Calculated values of maximum gap near the Fermi level and distance to the site's neighbours are reported here for 7 point defects in crystals that contain tellurium. All calculations used WC as implemented in SIESTA.

| crystal | crystal structure | defect | max. gap near the Fermi level (eV) | mean distance to neighbours (Å) |
|---|---|---|---|---|
| KLiTe | P4/nmm | 12.5% Co, +1.5% biaxial strain in the (001) plane | 0.6 | 2.74 |
| Cd5Te4S | R3m | I-doped, cell of 30 atoms | 0.3 | 3.03 |
| Ga2TeSe | – | 11.1% Sb, sheet | 1.1 | 2.67 |
| Na6MnTe4 | P6_3mc | 12.5% Sb | 0.9 | 2.64 |
| Bi2Sb2Te3S3 | – | Ti-doped, sheet, cell of 20 atoms | 0.8 | 2.74 |
| ScTeI | – | 25% Sb, sheet | 0.6 | 2.88 |
| CdTe | wurtzite | 12.5% Al | 0.6 | 2.74 |

Maximum gap near the Fermi level and distance to the site's neighbours tend to move in opposite directions here. Crystals with a larger maximum gap near the Fermi level mostly show a smaller distance to the site's neighbours. Compared with Na6MnTe4 with 12.5% Sb, Ga2TeSe with 11.1% Sb has a larger maximum gap near the Fermi level (1.1 eV against 0.9 eV) but a larger distance to the site's neighbours (2.67 Å against 2.64 Å), contrary to the tendency. Ga2TeSe with 11.1% Sb has the largest maximum gap near the Fermi level, at 1.1 eV. I-doped Cd5Te4S has the smallest, at 0.3 eV.